The mean nearest-neighbour distance, density and density of states near the Fermi level of crystals of space group Imm2

Calculations with PBE in CP2K gave the mean nearest-neighbour distance, density and density of states near the Fermi level of 10 crystals of space group Imm2. The table below shows the results. Unlike the other values, the mean atomic mass follows directly from the formula.

\begin{tabular}{lrrrr}
\hline
crystal & mean nearest-neighbour distance (Å) & mean atomic mass (u) & density (g/cm³) & DOS within 0.2 eV of the Fermi level (states/eV per atom) \\
\hline
SiGeSn & 2.5141 & 73.14 & 4.59 & 0.1 \\
Si7C3 & 2.0097 & 23.26 & 2.81 & 0.1 \\
Si2C & 1.9849 & 22.73 & 2.90 & 0.1 \\
Ge3Sn3Pb4 & 2.7950 & 140.28 & 6.60 & 0.2 \\
Si2SnC3 & 1.8405 & 35.15 & 3.91 & 0.2 \\
Ta2GeTe & 2.6873 & 140.53 & 11.80 & 0.3 \\
Cd2ReC2 & 2.1620 & 87.01 & 7.44 & 0.4 \\
ZrHfVN3 & 2.0136 & 60.45 & 8.87 & 0.4 \\
CaZrSi2Sn2 & 2.7612 & 70.82 & 4.86 & 0.5 \\
Ti2CN & 2.1620 & 30.44 & 4.89 & 0.7 \\
\hline
\end{tabular}

The table shows a tendency. The higher the mean atomic mass, the larger the mean nearest-neighbour distance, in most cases. Si2SnC3 goes against this tendency when set beside Si7C3. Its mean atomic mass is higher (35.15 u against 23.26 u). Its mean nearest-neighbour distance is smaller (1.8405 Å against 2.0097 Å).

Calculations with PBE usually overestimate volumes slightly. This makes the densities slightly too low.